All values in the table are calculated. They cover the electron affinity, ionisation energy and band gap of 11 films that contain oxygen and come from r2SCAN runs in GPAW. Before the calculations, the structures were relaxed using PBE.

| crystal | crystal structure | film | electron affinity (eV) | ionisation energy (eV) | band gap (eV) |
|---|---|---|---|---|---|
| Tl6TeO6(0001) | R-3 | 7.5 Å | 3.7 | 5.772 | 2.121 |
| GeO2(001) | P4_12_12 | 11.0 Å | 5.9 | 8.501 | 2.563 |
| HfCdO3(001) | C2/m | 21.2 Å | 3.4 | 6.403 | 3.017 |
| TiO2(001) | P4_2/mnm | 5.9 Å | 4.1 | 7.207 | 3.097 |
| Ga2O3(0001) | R-3c | 9.1 Å | 4.0 | 7.226 | 3.252 |
| SiO2(001) | rutile | 8.1 Å | 3.9 | 7.197 | 3.304 |
| Li2ZrO3(010) | C2/c | 13.6 Å | 2.2 | 5.612 | 3.374 |
| Li2O(111) | antifluorite | 16.0 Å | 0.7 | 4.143 | 3.436 |
| AlGaO3(0001) | – | 9 Å, Ga at the surface | 2.7 | 6.876 | 4.159 |
| Y2O3(0001) | P-3m1 | 5.9 Å | 2.2 | 6.666 | 4.466 |
| ScPO4(110) | I4_1/amd | 9.4 Å | 3.6 | 8.214 | 4.602 |

In most cases a crystal with a higher ionisation energy also has a larger electron affinity. Compare AlGaO3(0001) and Tl6TeO6(0001): 6.876 eV against 5.772 eV for the ionisation energy, but 2.7 eV against 3.7 eV for the electron affinity, so the electron affinity of AlGaO3(0001) is smaller despite its higher ionisation energy. The electron affinity ranges from 0.7 eV for Li2O(111) to 5.9 eV for GeO2(001).